Elastic constant C11, bulk modulus and mean nearest-neighbour distance in crystals of space group R3

Listed below are 15 crystals of space group R3 with their elastic constant C11, bulk modulus and mean nearest-neighbour distance, as computed with CHGNet 0.3.0 in the chgnet package.

| crystal | C11 (GPa) | bulk modulus (GPa) | mean nearest-neighbour distance (Å) |
|---|---|---|---|
| Ti2CdNiO6 | 234.67 | 128.78 | 1.95 |
| Hf2FeNiO6 | 228.37 | 128.34 | 2.05 |
| AlFe2BiO6 | 220.51 | 133.56 | 2.00 |
| InNi2AsO6 | 211.47 | 132.60 | 1.94 |
| TiRu2PbO6 | 209.81 | 141.67 | 2.06 |
| LaScFeBiO6 | 200.55 | 98.67 | 2.11 |
| ZrTiCoNiO6 | 197.63 | 116.96 | 1.99 |
| ScMn2BiO6 | 190.53 | 113.98 | 2.04 |
| Mg2TaMoO6 | 187.55 | 121.97 | 2.02 |
| ZrFe2PbO6 | 184.70 | 108.67 | 2.06 |
| Sc2FeRuO6 | 182.92 | 125.05 | 2.04 |
| Li2TiMoO6 | 147.53 | 67.69 | 1.90 |
| FeRuBi2O6 | 130.21 | 72.97 | 2.11 |
| WSi3Pb3O12 | 50.86 | 43.64 | 1.79 |
| Ti3WPb3O12 | 45.77 | 36.48 | 1.92 |

Crystals with a higher bulk modulus generally have a higher elastic constant C11 as well. Contrary to this tendency, the elastic constant C11 of Sc2FeRuO6 (182.92 GPa) is lower than that of LaScFeBiO6 (200.55 GPa), even though the bulk modulus of Sc2FeRuO6 (125.05 GPa) is higher than that of LaScFeBiO6 (98.67 GPa). Ti2CdNiO6 has the highest elastic constant C11 in the table, 234.67 GPa. The lowest value, 45.77 GPa, belongs to Ti3WPb3O12. The mean elastic constant C11 is 122.78 GPa for the 4 crystals that contain lead and 193.81 GPa for the rest.